**Minimum direct gap and electron affinity calculated for films that contain tellurium**

We consider 8 films that contain tellurium. Their minimum direct gap and electron affinity were calculated at the PBEsol level with GPAW and are listed in the table.

| crystal | crystal structure | film | minimum direct gap (eV) | electron affinity (eV) |
|---|---|---|---|---|
| Sc2Sb2Te5Se(010) | Cm | 6.0 Å | 0.362 | 4.594 |
| InTe(110) | C2/m | 8.3 Å | 0.823 | 4.788 |
| Cd3Te2Se(100) | I-4m2 | 4.5 Å | 1.767 | 3.628 |
| CsInTe3(010) | P2_1/c | 6.6 Å | 1.724 | 2.854 |
| MgZnCdTe3(10-10) | P6_3mc | 7.7 Å | 1.664 | 3.704 |
| Mg3HgTe3S(11-20) | P3m1 | 11.1 Å | 1.505 | 3.858 |
| KAg2SbTe4(100) | I-42m | 7.3 Å | 0.365 | 3.814 |
| GeSn2Te2S(11-20) | P3m1 | 4.2 Å | 1.068 | 3.812 |

A larger minimum direct gap is mostly accompanied by a smaller electron affinity in this set, though not in every case. InTe(110) runs against this trend. Its minimum direct gap is larger than that of Sc2Sb2Te5Se(010) (0.823 eV against 0.362 eV), yet its electron affinity is larger (4.788 eV against 4.594 eV). The minimum direct gap ranges from 0.362 eV for Sc2Sb2Te5Se(010) to 1.767 eV for Cd3Te2Se(100).